### Table of ionisation energy and band gap for sheets that contain nitrogen

The ionisation energy and band gap in the following table are calculated values. They were obtained with HSE06@PBE in GPAW for 8 sheets that contain nitrogen. For the structure relaxation, rev-vdW-DF2 was used, which is not the method behind the values shown here.

| crystal | form | ionisation energy (eV) | band gap (eV) |
|---|---|---|---|
| Ge2IN | 2 layers | 5.4 | 1.31 |
| Ge2BrN | 2 layers | 5.5 | 1.35 |
| Ge2NCl | single layer | 5.7 | 1.43 |
| AsN | single layer | 5.7 | 2.79 |
| MoSiH4N2 | single layer | 7.0 | 3.07 |
| InB2N3 | single layer | 6.1 | 4.33 |
| LiH2NO3 | single layer | 7.5 | 4.46 |
| BN | turned 180°, B over B | 6.7 | 5.46 |

- The highest ionisation energy in the table belongs to LiH2NO3 and the lowest ionisation energy to Ge2IN.
- On the whole, the ionisation energy rises with the band gap: where the band gap is larger, the ionisation energy is mostly higher too.
- Not every pair fits. Take InB2N3 (band gap 4.33 eV, ionisation energy 6.1 eV) and MoSiH4N2 (band gap 3.07 eV, ionisation energy 7.0 eV): InB2N3 has the larger band gap, yet its ionisation energy is lower.
- Averaged over the 3 crystals that contain germanium, the ionisation energy comes to 5.5 eV. The other crystals average 6.6 eV.